Calculated densities of states near the Fermi level of crystals of space group R-3m

The following table holds calculated values. It gives the densities of states near the Fermi level for 14 crystals of space group R-3m. The calculations used PBE in VASP 6.6.1. The crystal structures had been relaxed beforehand with a different method, PBEsol. Mean atomic mass comes directly from the formula. The calculations do not produce it.

\begin{tabular}{lrr}
\hline
crystal & mean atomic mass (u) & DOS within 0.2 eV of the Fermi level (states/eV per atom) \\
\hline
Ru4Mo3 & 98.9 & 1.205 \\
Zn2SeS & 60.4 & 0.189 \\
Co2RhIr & 103.2 & 1.441 \\
NbCrN2 & 43.2 & 0.514 \\
Zn3Au & 98.3 & 0.275 \\
LiFeO2 & 23.7 & 0.653 \\
CuPt & 129.3 & 0.415 \\
ZrCu & 77.4 & 1.063 \\
AuPt & 196.0 & 0.574 \\
ZnCdTe2 & 108.2 & 0.452 \\
Li3Ga2 & 32.1 & 0.188 \\
AgPt & 151.5 & 0.400 \\
FeRuSi4 & 44.9 & 0.550 \\
NiRuGe4 & 75.0 & 0.479 \\
\hline
\end{tabular}

Knowing the density of states near the Fermi level of a crystal here says little about its mean atomic mass. In the series CuPt 0.415 states/eV per atom, AgPt 0.400 states/eV per atom, AuPt 0.574 states/eV per atom, one element is replaced by the next one down its group. The density of states near the Fermi level shows no steady trend along the series.